**Computed volume per atom, formation energy and density of crystals that contain lead**

We calculated the volume per atom, formation energy and density of 8 crystals that contain lead. The method was rev-vdW-DF2, and the program was CP2K. The results are in the table.

```
crystal      structure  volume per atom (Å³)  formation energy (eV/atom)  density (g/cm³)
Li7Pb2            Cmmm                  19.4                     −0.2978            4.413
Si4Ge2PbC3         R3m                  15.6                      0.1523            5.335
La3PbTe4         Pm-3m                  34.8                     −1.2580            6.763
Ta2PbS6           C2/m                  20.6                     −0.9834            6.831
SnPb3Te2Se2         Pm                  33.4                     −0.4945            7.170
LaPb3Te4         Pm-3m                  35.8                     −0.6771            7.362
Pb2TeS          P4/mmm                  32.2                     −0.4882            7.390
CdPb4Te4Se         R3m                  33.2                     −0.4158            7.646
```

- The largest volume per atom belonged to LaPb3Te4. It came to 35.8 Å³. The smallest belonged to Si4Ge2PbC3, at 15.6 Å³.
- We saw a tendency in the table. Where the formation energy was higher, the volume per atom was mostly smaller.
- The tendency failed for SnPb3Te2Se2 and Ta2PbS6. SnPb3Te2Se2 had a higher formation energy (−0.4945 eV/atom against −0.9834 eV/atom). But its volume per atom of 33.4 Å³ was larger than the 20.6 Å³ of Ta2PbS6.
- The mean volume per atom was 33.9 Å³ for the 5 crystals that contain tellurium. It was 18.5 Å³ for all other crystals.